# Silicon vacancies compared by defect formation energy and maximum shift of a host atom

For this comparison I took 11 silicon vacancies and calculated their defect formation energy and maximum shift of a host atom with PBE, using VASP.

\begin{tabular}{lrrrr}
\hline
crystal & crystal structure & defect & defect formation energy (eV) & max. shift of a host atom (Å) \\
\hline
VWMo2Si8 & I-4m2 & Si vacancy (next to 3 Mo, 5 Si and 2 W), cell of 23 atoms & 2.9 & 0.13 \\
SiO2 & P4\_2/mnm & Si vacancy, +1.2\% biaxial strain in the (001) plane, cell of 23 atoms & 13.4 & 0.16 \\
Si4SnC5 & P3m1 & Si vacancy (site 2 of 4), cell of 29 atoms & 7.0 & 0.40 \\
Si7Ge3 & R3m & Si vacancy (site 1 of 7), cell of 29 atoms & 3.4 & 0.40 \\
Si8Ge7Sn & R3m & Si vacancy (site 2 of 8), cell of 47 atoms & 0.5 & 0.44 \\
Si9Sn & R3m & Si vacancy (site 6 of 9), cell of 29 atoms & 3.2 & 0.45 \\
Si3C & P-4m2 & Si vacancy (next to 2 C), cell of 31 atoms & 0.8 & 0.51 \\
SiC & NiAs type & Si vacancy, cell of 47 atoms & 1.6 & 0.54 \\
Si13Ge & R3m & Si vacancy (site 3 of 13), cell of 41 atoms & 3.5 & 0.56 \\
ScTaSi2O8 & I-4m2 & Si vacancy (site 1 of 2), cell of 35 atoms & 11.5 & 0.61 \\
Si4GeSn & Imm2 & Si vacancy (next to 2 Si and 2 Sn), cell of 29 atoms & 1.4 & 1.85 \\
\hline
\end{tabular}

I looked for a link between the maximum shift of a host atom and the defect formation energy in these crystals and did not find a clear one. The highest defect formation energy in the table belongs to the Si vacancy in SiO2, at 13.4 eV, and the lowest to the Si vacancy in Si8Ge7Sn, at 0.5 eV. The defects are neutral, and their energies are for atoms exchanged with the pure elements.